Calculated values of density of states near the Fermi level, mean nearest-neighbour distance and density for crystals that contain nickel

Calculations with r2SCAN+rVV10, carried out in the unnamed plane-wave code, gave the density of states near the Fermi level, mean nearest-neighbour distance and density of 21 crystals that contain nickel shown in the table. The mean atomic mass in the table was obtained from the chemical formula and was not a result of the calculations.

| crystal | structure | mean atomic mass (u) | DOS within 0.2 eV of the Fermi level (states/eV per atom) | mean nearest-neighbour distance (Å) | density (g/cm³) |
|---|---|---|---|---|---|
| V7Ni | I4/mmm | 51.91 | 0.910 | 2.52 | 6.8 |
| Ni3Mo | Pmmn | 68.01 | 0.742 | 2.47 | 9.9 |
| PrNi2Si2 | I4/mmm | 62.89 | 0.731 | 2.47 | 6.8 |
| InNi4Sn2Sb | I4/mmm | 88.60 | 0.615 | 2.59 | 8.4 |
| Ni4CuSn2Sb | I4/mmm | 82.19 | 0.604 | 2.48 | 8.4 |
| Ni3Si | Cu3Au type | 51.04 | 0.541 | 2.44 | 8.2 |
| Sr2NiCuSb2 | P-6m2 | 90.17 | 0.532 | 2.82 | 5.9 |
| AlNiCu2 | P4/mmm | 53.19 | 0.443 | 2.50 | 7.7 |
| InNiAu2 | I-4m2 | 141.86 | 0.442 | 2.83 | 14.6 |
| BaNi3O4 | Cmmm | 47.18 | 0.440 | 1.97 | 5.5 |
| InNi | CsCl type | 86.76 | 0.432 | 2.69 | 9.7 |
| Al2Ni | P2_1/m | 37.55 | 0.429 | 2.47 | 4.7 |
| NiCu2Bi | Heusler | 98.69 | 0.366 | 2.68 | 11.0 |
| NiPtSiGe | P2_1/m | 88.62 | 0.341 | 2.36 | 10.4 |
| NiRuSi4 | P4/mmm | 45.35 | 0.341 | 2.35 | 5.5 |
| NiSi | P2_13 | 43.39 | 0.310 | 2.33 | 6.5 |
| NiPtGe2 | Pmc2_1 | 99.76 | 0.281 | 2.39 | 11.3 |
| NiSnSb | Pmn2_1 | 99.72 | 0.275 | 2.54 | 8.1 |
| Ni3PtSi4 | Pm | 60.44 | 0.253 | 2.30 | 7.9 |
| Ni3IrSi4 | Pm | 60.08 | 0.248 | 2.30 | 8.0 |
| CoNi2Si6 | Immm | 38.31 | 0.125 | 2.30 | 5.0 |

The highest density in the set belonged to InNiAu2, at 14.6 g/cm³, while Al2Ni had the lowest density, at 4.7 g/cm³. When the crystals were compared pairwise, the one with the higher mean atomic mass usually also had the higher density.

For Sr2NiCuSb2 and Ni3Si, the relation was reversed: Sr2NiCuSb2 had the higher mean atomic mass (90.17 u, compared with 51.04 u), yet its density (5.9 g/cm³) was lower than that of Ni3Si (8.2 g/cm³). Despite having heavier atoms, Sr2NiCuSb2 is less dense than Ni3Si. Its atoms occupy 25.34 Å³ each, compared with 10.32 Å³ for Ni3Si, and this accounts for the difference. Another exception concerned NiSnSb and Ni3Mo. The mean atomic mass of NiSnSb, 99.72 u, was higher than the 68.01 u of Ni3Mo, whereas its density, 8.1 g/cm³, was lower than the 9.9 g/cm³ found for Ni3Mo. The volume per atom of NiSnSb is 20.50 Å³, against 11.44 Å³ for Ni3Mo. This larger volume makes NiSnSb the less dense crystal even though its atoms are heavier.

Calculations of this kind do not show whether all of these crystals can be made, and some of them exist only on paper.